### Exercise: comparing maximum atomic spin moment and band gap across crystals that contain magnesium

We start from a table of 9 crystals that contain magnesium. The columns give the maximum atomic spin moment and band gap, which were obtained from LAK calculations run in VASP. A relaxation with r2SCAN provided the crystal structures for these calculations. One column is different: the mean atomic mass is simply taken from the formula of each crystal.

\begin{tabular}{lrrrr}
\hline
crystal & structure & mean atomic mass (u) & max. spin moment of an atom (μB) & band gap (eV) \\
\hline
MgCr2S4 & spinel & 36.6 & 3.1 & 1.92 \\
MgFe4NiO8 & R3m & 31.0 & 4.2 & 0.90 \\
MgV2ZnF10 & C2 & 27.3 & 1.9 & 1.20 \\
Sr2MgReO6 & I4/m & 48.2 & 0.9 & 0.00 \\
MgMn2O4 & I4\_1/a & 28.3 & 3.7 & 0.98 \\
Mg2Fe3Co3C2 & P-4m2 & 41.7 & 2.7 & 0.00 \\
MgFe3O4 & Pm-3m & 32.0 & 3.7 & 0.00 \\
Mg2Co3Pt3C2 & P-4m2 & 83.5 & 1.9 & 0.00 \\
Mg3NiO4 & Pm-3m & 24.5 & 1.5 & 3.18 \\
\hline
\end{tabular}

As a rule, a higher mean atomic mass tends to come with a smaller band gap in this table, though not in every case. An exception appears with MgCr2S4 and MgFe4NiO8. Although MgCr2S4 has the higher mean atomic mass (36.6 u against 31.0 u), its band gap of 1.92 eV is larger than the 0.90 eV of MgFe4NiO8.